Listed below are 14 crystals that contain cobalt together with their Fermi velocity and maximum atomic spin moment, as obtained from calculations with PW91 in FLEUR. The crystal structures had been relaxed with PBEsol beforehand. No calculation is involved in the mean atomic mass, which is fixed by the chemical formula.

| crystal | structure | mean Fermi velocity (×10⁵ m/s) | mean atomic mass (u) | max. spin moment of an atom (μB) |
|---|---|---|---|---|
| BeCo | CsCl type | 3.6 | 34.0 | 0.309 |
| AlCo2Ag | Heusler | 2.2 | 63.2 | 0.728 |
| Co2W | P-3m1 | 2.8 | 100.6 | 1.250 |
| Co2NiSn | F-43m | 1.8 | 73.8 | 1.455 |
| AlCo2Ru | Heusler | 3.2 | 61.5 | 1.497 |
| CoNiCu | P3m1 | 3.1 | 60.4 | 1.625 |
| Co3Pd | Cmmm | 2.9 | 70.8 | 1.780 |
| CoNiPt | P3m1 | 3.3 | 104.2 | 1.855 |
| CoNiPd | P3m1 | 3.1 | 74.7 | 1.857 |
| MnFe2Co | Immm | 3.0 | 56.4 | 2.123 |
| Fe2CoNi | I4/mmm | 2.7 | 57.3 | 2.527 |
| MnGaCo2 | Heusler | 2.0 | 60.6 | 2.623 |
| MnCoNi2 | Pmmm | 2.3 | 57.8 | 2.667 |
| MnCo2Ge | Heusler | 5.2 | 61.4 | 2.951 |

The maximum atomic spin moment and the mean atomic mass do not appear to be related in any systematic way for these crystals. Among the entries, MnCo2Ge has the largest maximum atomic spin moment, at 2.951 μB, and BeCo has the smallest maximum atomic spin moment, at 0.309 μB. The 4 crystals that contain manganese have a mean maximum atomic spin moment of 2.591 μB, compared with 1.488 μB for the remaining ones.